## Work function and density of states near the Fermi level for a set of films with (110) faces: calculated values

Calculations with PW91 in GPAW 26.7.0 were carried out for 9 films with (110) faces. The table gives the resulting work function and density of states near the Fermi level. The crystal structures used in these calculations had previously been relaxed with PBEsol.

```
crystal,crystal structure,film,work function (eV),DOS within 0.2 eV of the Fermi level (states/eV per atom)
ZrC(110),rock salt,9.9 Å,3.3,0.3
LiAg(110),–,"11 Å, Li at the surface",3.5,0.3
TaVC2(110),P4/mmm,4.3 Å,3.6,0.5
Al(110),–,"7 Å, Al at the surface",4.0,0.4
TiFeSb(110),–,"8 Å, Ti at the surface",4.1,0.8
In3Ag2(110),–,"13 Å, Ag at the surface",4.2,0.4
Li3Zn2Ag5(110),–,"11 Å, Zn at the surface",4.3,0.4
AlNi(110),–,"8 Å, Al at the surface",4.7,0.5
Ta2In3(110),–,"13 Å, Ta at the surface",4.8,1.7
```

At the two ends of the range in work function are ZrC(110), with 3.3 eV, and Ta2In3(110), with 4.8 eV. As a rule, the crystals whose work function is larger are also those whose density of states near the Fermi level is higher. The tendency is not without exceptions. Not every pair follows the trend, however. In3Ag2(110) has a larger work function than TaVC2(110), with 4.2 eV compared with 3.6 eV, but its density of states near the Fermi level of 0.4 states/eV per atom is lower than the 0.5 states/eV per atom of TaVC2(110).